Values of formation energy, lattice parameter a and density for crystals of space group P3m1 that contain sulfur

This table covers 9 crystals of space group P3m1 that contain sulfur. For each it gives formation energy, lattice parameter a and density, as calculated with PBE using SIESTA.

| crystal | formation energy (eV/atom) | a (Å) | density (g/cm³) |
|---|---|---|---|
| ZnBeS2 | −0.8495 | 3.64 | 3.32 |
| Be3CdSe2S2 | −0.7510 | 3.69 | 4.10 |
| Zn5Cd3S8 | −0.8213 | 3.95 | 4.33 |
| Zn2SeS | −0.6779 | 3.98 | 4.48 |
| Mg2Pb4SeS5 | −0.7571 | 4.31 | 4.78 |
| Zn2TeS | −0.5597 | 4.10 | 4.92 |
| Zn3HgS4 | −0.7734 | 3.91 | 5.10 |
| Cd4Te2SeS | −0.4898 | 4.49 | 5.28 |
| Hg4SeS3 | −0.4275 | 4.28 | 7.50 |

The density and the lattice parameter a tend to go together. A higher density usually comes with a larger lattice parameter a. Compare Zn3HgS4 and Zn2SeS. The density is higher for Zn3HgS4 (5.10 g/cm³) than for Zn2SeS (4.48 g/cm³). The lattice parameter a is smaller for Zn3HgS4 (3.91 Å) than for Zn2SeS (3.98 Å). Crystals that contain zinc, 5 of them, have a mean density of 4.43 g/cm³. The remaining ones have a mean of 5.42 g/cm³. The density ranges from 3.32 g/cm³ for ZnBeS2 to 7.50 g/cm³ for Hg4SeS3.